The following table summarises work function and surface energy for 17 films with (111) faces. The values were computed in VASP 6.6.1 at the r2SCAN level.

| crystal | crystal structure | film | work function (eV) | surface energy (J/m²) |
|---|---|---|---|---|
| Pt3Rh(111) | Cu3Au type | 6.7 Å | 5.6 | 1.86 |
| Pt3O4(111) | Pm-3n | 4.8 Å | 5.5 | 1.84 |
| Au(111) | fcc | 11.8 Å | 5.1 | 0.89 |
| CuAu3(111) | Cu3Au type | 11.5 Å | 5.1 | 0.99 |
| Cu3Pt(111) | Cu3Au type | 8.5 Å | 5.0 | 1.61 |
| Ni3Ge(111) | Cu3Au type | 4.1 Å | 4.9 | 1.77 |
| Cu3Ag(111) | Cu3Au type | 6.4 Å | 4.8 | 1.33 |
| HfRh3(111) | Cu3Au type | 9.0 Å | 4.6 | 2.30 |
| InAg3(111) | Cu3Au type | 9.6 Å | 4.4 | 0.71 |
| Cd3Ni(111) | Cu3Au type | 4.7 Å | 4.2 | 0.68 |
| TiH2(111) | fluorite | 10.1 Å | 4.1 | 1.34 |
| YIn3(111) | Cu3Au type | 7.9 Å | 3.9 | 0.78 |
| CeAl3(111) | Cu3Au type | 5.0 Å | 3.2 | 1.24 |
| Ac3La(111) | Cu3Au type | 12.6 Å | 3.0 | 0.64 |
| Sr(111) | bcc | 13.5 Å | 2.5 | 0.46 |
| Ba(111) | fcc | 14.3 Å | 2.3 | 0.32 |
| AcH2(111) | fluorite | 6.7 Å | 2.0 | 0.65 |

The work function and the surface energy tend to rise together, with a larger work function usually accompanied by a higher surface energy. One departure from this is found for Au(111) compared with HfRh3(111). The work function is larger for Au(111) (5.1 eV against 4.6 eV), but the surface energy is lower (0.89 J/m² against 2.30 J/m²).

Likewise, the tendency is not followed by InAg3(111) and CeAl3(111). A larger work function is found for InAg3(111) than for CeAl3(111) (4.4 eV and 3.2 eV, respectively), while the surface energy of InAg3(111), at 0.71 J/m², is lower than that of CeAl3(111), at 1.24 J/m². For Pt3Rh(111), a work function of 5.6 eV is obtained, the largest in the table. The smallest, 2.0 eV, is obtained for AcH2(111). The 3 crystals that contain platinum have a mean work function of 5.4 eV, the others one of 3.9 eV.